### Results for crystals with the half-Heusler structure: minimum optical phonon frequency and bulk modulus

I have now computed minimum optical phonon frequency and bulk modulus for 11 crystals with the half-Heusler structure with PBE, running GPAW 26.7.0, and the results are collected in the following table.

| crystal | min. optical phonon at Γ (cm⁻¹) | bulk modulus (GPa) |
|---|---|---|
| VCoSi | 296.7 | 192 |
| TaNiSi | 230.9 | 187 |
| NbNiSi | 252.0 | 178 |
| CoPdSi | 232.7 | 173 |
| NiPdSi | 204.1 | 161 |
| LiZnN | 321.4 | 114 |
| ZnAlAu | 150.2 | 92 |
| YInPd | 108.6 | 74 |
| LiZnP | 225.0 | 64 |
| LiZnAs | 172.5 | 55 |
| LiHgP | 148.4 | 53 |

I see a general tendency for a higher bulk modulus to go with a higher minimum optical phonon frequency. I note an exception in TaNiSi compared with LiZnN: its bulk modulus is higher (187 GPa versus 114 GPa), while its minimum optical phonon frequency is lower (230.9 cm⁻¹ versus 321.4 cm⁻¹). I split the table: the mean minimum optical phonon frequency is 243.3 cm⁻¹ for the 5 crystals that contain silicon and 187.7 cm⁻¹ for the remaining ones.